## Lattice parameter c, formation energy, maximum zone-centre phonon frequency without LO shift and Young's modulus of crystals of space group P6mm

Calculations with PET-OMat-S in UPET give the lattice parameter c, formation energy, maximum zone-centre phonon frequency without LO shift and Young's modulus for the 9 crystals of space group P6mm in the table below.

| crystal | c (Å) | formation energy (eV/atom) | max. phonon at Γ, no LO shift (cm⁻¹) | Young's modulus (GPa) |
|---|---|---|---|---|
| Sr2Zn5Ag5 | 8.796 | -0.22 | 199.21 | 65 |
| Ni2HgSn | 8.789 | -0.07 | 250.51 | 103 |
| YTa3Mn3Ge6 | 8.426 | -0.28 | 287.83 | 197 |
| YHf3Mn3Ge6 | 8.414 | -0.30 | 288.60 | 141 |
| YV3Mn3Ge6 | 8.303 | -0.40 | 309.03 | 237 |
| ZrCo6SiGe5 | 7.771 | -0.36 | 404.10 | 247 |
| HfCo6SiGe5 | 7.766 | -0.33 | 401.28 | 247 |
| TiCo6Si3Ge3 | 7.612 | -0.41 | 446.10 | 275 |
| VCo6Si3Ge3 | 7.579 | -0.32 | 451.61 | 266 |

In most of the table, the maximum zone-centre phonon frequency without LO shift falls as the lattice parameter c rises, so that a larger lattice parameter c tends to come with a lower maximum zone-centre phonon frequency without LO shift. ZrCo6SiGe5 and HfCo6SiGe5 go against the tendency. Although the lattice parameter c of ZrCo6SiGe5 is larger (7.771 Å versus 7.766 Å), its maximum zone-centre phonon frequency without LO shift is higher than that of HfCo6SiGe5 (404.10 cm⁻¹ versus 401.28 cm⁻¹). The mean maximum zone-centre phonon frequency without LO shift is 425.77 cm⁻¹ for the 4 crystals that contain silicon and 267.04 cm⁻¹ for all the others.

Calculations of this kind do not tell us whether all of these crystals can actually be made. Some of them exist only on paper.